### Data for crystals of space group P-43m that contain selenium: Young's modulus, longitudinal speed of sound and lattice parameter a

The table below lists the Young's modulus, longitudinal speed of sound and lattice parameter a of 9 crystals of space group P-43m that contain selenium, as I calculated them with r2SCAN in VASP.

```
crystal,Young's modulus (GPa),longitudinal speed of sound (km/s),a (Å)
Mg4Te3Se,39.37,4.054,6.328
Cd4Se3S,43.32,3.755,6.074
Mg4TeSe3,45.07,4.488,6.068
Cd4SeS3,45.33,4.030,5.947
Mg4Se3S,50.10,5.082,5.866
Mn3BeSe4,61.54,4.609,5.726
Cu3AsSe4,62.95,4.228,5.559
Cu3PSe4,70.09,4.416,5.476
MnBe3Se4,97.09,5.354,5.356
```

Sorted by lattice parameter a, the crystals stand in exactly the reverse order of that by Young's modulus. For the crystals that contain magnesium, 3 in all, the lattice parameter a averages 6.087 Å, while the others average 5.690 Å. In this table the largest lattice parameter a belongs to Mg4Te3Se, with 6.328 Å, and the smallest lattice parameter a to MnBe3Se4, with 5.356 Å.